## Calculated band gap and mean nearest-neighbour distance of sheets that contain zinc

This table lists 17 sheets that contain zinc together with their band gap and mean nearest-neighbour distance, each computed with PBEsol as implemented in GPAW 26.7.0.

| crystal | band gap (eV) | mean nearest-neighbour distance (Å) |
|---|---|---|
| ZnSiS3 | 0.000 | 2.30 |
| Zn4TeSe3 | 1.645 | 2.52 |
| ZnGeSn2O4 | 2.510 | 2.01 |
| ZnSiSe3 | 0.000 | 2.45 |
| ZnCoBr4 | 0.000 | 2.55 |
| ZnCl2 | 4.634 | 2.45 |
| ZnGeS3 | 0.000 | 2.35 |
| Zn3SiGe2S9 | 0.000 | 2.30 |
| ZnSnO2 | 2.041 | 2.05 |
| ZnI2 | 2.775 | 2.61 |
| ZnBr2 | 3.483 | 2.60 |
| ZnSnI5Br | 0.954 | 2.74 |
| ZnAl2Te4 | 0.000 | 2.63 |
| ZnHgBr4 | 2.097 | 2.65 |
| ZnSiTe3 | 0.000 | 2.69 |
| ZnGeBr5Cl | 1.622 | 2.45 |
| Zn3CdBr8 | 3.460 | 2.62 |

Despite an almost identical mean nearest-neighbour distance, at 2.61 Å for ZnI2 and 2.63 Å for ZnAl2Te4, the two crystals differ markedly in band gap: 2.775 eV against 0.000 eV. The mean nearest-neighbour distance and the band gap do not appear to be related in any systematic way here.